## Crystals of three elements, calculated density and volume per atom

This table holds calculated density and volume per atom for 8 crystals of three elements. The method is rev-vdW-DF2, and the program is Quantum ESPRESSO. The mean atomic mass is not a calculated result. It follows from the formula.

| crystal | structure | density (g/cm³) | volume per atom (Å³) | mean atomic mass (u) |
|---|---|---|---|---|
| Bi2TeI | R-3m | 7.375 | 37.9 | 168.1 |
| PbPTe3 | R-3 | 6.273 | 32.9 | 124.2 |
| SiSbTe3 | R-3 | 5.481 | 32.3 | 106.5 |
| PdSeS | Pca2_1 | 5.902 | 20.4 | 72.5 |
| Si3PbC | C2/m | 5.438 | 18.5 | 60.7 |
| TaAlW | P-6m2 | 12.950 | 16.7 | 130.6 |
| B2SbN3 | R-3c | 4.694 | 10.9 | 30.9 |
| B6SbN5 | R32 | 3.274 | 10.8 | 21.4 |

The density is highest for TaAlW, at 12.950 g/cm³, and lowest for B6SbN5, at 3.274 g/cm³. A higher mean atomic mass tends to go with a higher density.

Compare Bi2TeI with TaAlW. With 168.1 u, Bi2TeI has the higher mean atomic mass (against 130.6 u), yet its density of 7.375 g/cm³ is lower than the 12.950 g/cm³ of TaAlW. More room per atom makes Bi2TeI the less dense crystal: 37.9 Å³, against 16.7 Å³ for TaAlW. That more than offsets its heavier atoms. Averaged over the 3 crystals that contain antimony, the density is 4.483 g/cm³. Over the remaining crystals it is 7.588 g/cm³.